This brief covers 17 crystals of two elements. The formation energy and volume per atom in the table come from my PET-OMat-S calculations in UPET 0.3.1.

```
crystal   structure  formation energy (eV/atom)  volume per atom (Å³)
LaBi      rock salt                     -1.0329                36.966
GeSn           C2/m                      0.1355                23.866
HfSi      NiAs type                     -0.4328                20.091
Ta2W         I4/mmm                     -0.0729                17.482
Al2Ga        I4/mmm                      0.0274                17.040
CaC2           C2/m                     -0.0751                16.365
WMo2           Fmmm                     -0.0044                15.921
CoGe2      fluorite                     -0.1378                15.059
RhMo           R-3m                     -0.0380                14.834
MnAl3    Cu3Au type                     -0.1833                14.470
Ru3W       P6_3/mmc                     -0.0692                14.338
RuSi2        P6/mmm                      0.2642                13.542
BeAu          P2_13                     -0.1866                13.001
TiFe2      P6_3/mmc                     -0.2917                12.680
Cu7Au         Fm-3m                     -0.0042                12.669
TiB            Pnma                     -0.8358                10.682
Mn4N          Pm-3m                     -0.2339                10.522
```

The volume per atom is largest for LaBi and smallest for Mn4N, at 36.966 Å³ and 10.522 Å³ respectively. Sorting by formation energy does not bring the volume per atom into any recognisable order.